This table holds 9 crystals of space group I4mm that contain nitrogen. For each one it gives the minimum optical phonon frequency, maximum zone-centre phonon frequency without LO shift and lattice parameter a, as calculated with PET-OMat-S in UPET.

| crystal | min. optical phonon at Γ (cm⁻¹) | max. phonon at Γ, no LO shift (cm⁻¹) | a (Å) |
|---|---|---|---|
| Ti2VMo2N5 | −118 | 650.1 | 2.990 |
| Ti2VW2N5 | −95 | 677.7 | 2.994 |
| Ti2VC2N | 227 | 656.4 | 3.003 |
| Ti2TaC2N | 169 | 657.2 | 3.093 |
| Ti2NbC2N | 192 | 642.8 | 3.098 |
| Hf2Ti2MoN5 | −61 | 612.2 | 3.102 |
| HfVRuN3 | −63 | 672.9 | 3.104 |
| Hf4Ti3C3N4 | 74 | 625.1 | 3.188 |
| ZrHfNbN3 | 118 | 551.3 | 3.198 |

Of all crystals here, Ti2VC2N has the highest minimum optical phonon frequency. Its value is 227 cm⁻¹. The lowest minimum optical phonon frequency belongs to Ti2VMo2N5, with −118 cm⁻¹. In this table, the maximum zone-centre phonon frequency without LO shift and the minimum optical phonon frequency show no clear relation.

A negative value in this table marks an imaginary phonon frequency. An imaginary frequency means that the structure is not stable in this form.